Below are 6 crystals of space group Amm2 that contain platinum with their lattice parameter a, Poisson's ratio and longitudinal speed of sound. The values come from calculations with SevenNet-l3i5, run in SevenNet 0.13.0. The mean atomic mass is not a calculated result. It follows from the formula.

| crystal | mean atomic mass (u) | a (Å) | Poisson's ratio | longitudinal speed of sound (km/s) |
|---|---|---|---|---|
| Pd4Pt2Si2Ge | 105.0 | 3.706 | 0.413 | 4.3 |
| NiPd3Pt2Si3 | 94.7 | 3.631 | 0.408 | 4.7 |
| Co2NiPt | 92.9 | 4.186 | 0.378 | 4.9 |
| Fe6Co2NiPt3 | 91.4 | 3.587 | 0.358 | 4.8 |
| Ni4Pt2Si3 | 78.8 | 3.382 | 0.396 | 4.7 |
| MnFeNi9Pt | 69.5 | 3.553 | 0.335 | 5.4 |

Crystals with a higher Poisson's ratio mostly have a lower longitudinal speed of sound. The tendency does not hold for Co2NiPt and Fe6Co2NiPt3. The Poisson's ratio of Co2NiPt is higher (0.378, against 0.358 for Fe6Co2NiPt3). Its longitudinal speed of sound is higher (4.9 km/s, against 4.8 km/s). The longitudinal speed of sound ranges from 4.3 km/s for Pd4Pt2Si2Ge to 5.4 km/s for MnFeNi9Pt.

Whether all of these crystals can be made is not settled by these calculations. Some are only on paper.